This table holds surface energy and band gap for 13 films that contain titanium. The values come from PBEsol calculations run in GPAW 26.7.0 with local orbitals.

| crystal | crystal structure | film | surface energy (J/m²) | band gap (eV) |
|---|---|---|---|---|
| Ti4CuAg(110) | P4/mmm | 6.2 Å | 2.2 | 0.000 |
| Ti2Si3Ge(001) | P2/c | 8.6 Å | 2.0 | 0.000 |
| Ti2O3(0001) | R-3c | 6.9 Å | 2.0 | 0.000 |
| TiNbCN(110) | P4/mmm | 4.3 Å | 1.8 | 0.000 |
| Ti2SiGe(010) | C2/m | 3.6 Å | 1.7 | 0.000 |
| TiPtGe2(100) | Pmn2_1 | 7.4 Å | 1.6 | 0.000 |
| TiSiN2O(010) | Cc | 5.8 Å | 1.6 | 1.914 |
| TiSiO4(100) | Cmmm | 9.4 Å | 1.1 | 0.579 |
| TiRuO4(100) | Cmmm | 6.5 Å | 1.0 | 0.000 |
| TiO2(100) | I4_1/amd | 5.7 Å | 0.8 | 2.058 |
| HfTiO4(010) | P2_1/m | 7.7 Å | 0.6 | 3.730 |
| ZrTiO4(100) | Pmn2_1 | 5.8 Å | 0.4 | 3.997 |
| TiCu4S4(001) | I-42m | 20.9 Å | 0.4 | 0.953 |

A mean surface energy of 1.8 J/m² holds for the 3 crystals that contain germanium, compared with 1.2 J/m² for the others. There is a tendency for the surface energy to be lower in crystals whose band gap is larger. The tendency does not hold for TiSiN2O(010) and TiRuO4(100). The band gap of TiSiN2O(010) is larger, at 1.914 eV against 0.000 eV, but its surface energy is higher: 1.6 J/m² against 1.0 J/m². Likewise, TiO2(100) has a larger band gap than TiCu4S4(001) (2.058 eV and 0.953 eV), but the surface energy of TiO2(100) is higher, at 0.8 J/m² for TiO2(100) against 0.4 J/m² for TiCu4S4(001).